## Results for films with (010) faces: work function and mean nearest-neighbour distance

The table below lists the work function and mean nearest-neighbour distance of 13 films with (010) faces, all calculated with PBEsol in GPAW 26.7.0.

\begin{tabular}{lrrrr}
\hline
crystal & crystal structure & film & work function (eV) & mean nearest-neighbour distance (Å) \\
\hline
CuAsS(010) & Pnma & 7.5 Å & 5.1 & 2.2369 \\
Ta2S5(010) & Pmmn & 15.0 Å & 5.4 & 2.2665 \\
MnCoSi(010) & Pnma & 5.4 Å & 4.8 & 2.3015 \\
FeCo(010) & P2\_1/m & 7.9 Å & 5.0 & 2.3738 \\
CuSe2(010) & Pnnm & 15.3 Å & 5.0 & 2.4042 \\
CuIrGe2(010) & Pnnm & 6.6 Å & 4.5 & 2.4186 \\
HfTiSi2(010) & P2\_1/m & 5.5 Å & 4.0 & 2.4839 \\
WMoSi4(010) & – & 8 Å, Si at the surface & 4.5 & 2.5282 \\
NbWSi3Ge(010) & Amm2 & 4.6 Å & 4.3 & 2.5312 \\
ZrGe2(010) & Cmcm & 22.3 Å & 4.3 & 2.6898 \\
InCd3(010) & Immm & 5.5 Å & 4.1 & 2.9095 \\
Ca2GaSb(010) & Amm2 & 9.2 Å & 3.5 & 2.9236 \\
Cs2Rb(010) & Fmmm & 18.9 Å & 2.1 & 5.0322 \\
\hline
\end{tabular}

On the whole, the mean nearest-neighbour distance and the work function move in opposite directions: a larger mean nearest-neighbour distance tends to come with a smaller work function. ZrGe2(010) and HfTiSi2(010) do not follow this. The mean nearest-neighbour distance of ZrGe2(010) is larger (2.6898 Å versus 2.4839 Å), but its work function of 4.3 eV is larger than the 4.0 eV of HfTiSi2(010). Of all crystals in the table, Ta2S5(010) has the largest work function (5.4 eV) and Cs2Rb(010) the smallest work function (2.1 eV).